**Maximum gap near the Fermi level and distance to the site's neighbours of point defects in crystals that contain sulfur**

For 6 point defects in crystals that contain sulfur the table gives maximum gap near the Fermi level and distance to the site's neighbours. The numbers were calculated with revTPSS, run in VASP 6.6.1.

| crystal | crystal structure | defect | max. gap near the Fermi level (eV) | mean distance to neighbours (Å) |
|---|---|---|---|---|
| Mo2SeS3 | – | 16.7% P, sheet | 1.50 | 2.4196 |
| RhSbS | P2_13 | 12.5% Cl | 0.69 | 2.5676 |
| Sn3Se4S2 | – | Bi-doped, sheet, cell of 27 atoms | 1.01 | 2.7890 |
| Cd3HgSe2S2 | P3m1 | Ga-doped, cell of 32 atoms | 0.31 | 2.4874 |
| Pb3SeS2 | P-3m1 | 8.33% Sb | 0.44 | 2.8866 |
| Zn2SeS | R3m | Bi-doped, cell of 28 atoms | 1.35 | 2.8317 |

The maximum gap near the Fermi level spans from Ga-doped Cd3HgSe2S2, at 0.31 eV, to Mo2SeS3 with 16.7% P, at 1.50 eV. In this table, maximum gap near the Fermi level and distance to the site's neighbours show no clear relation.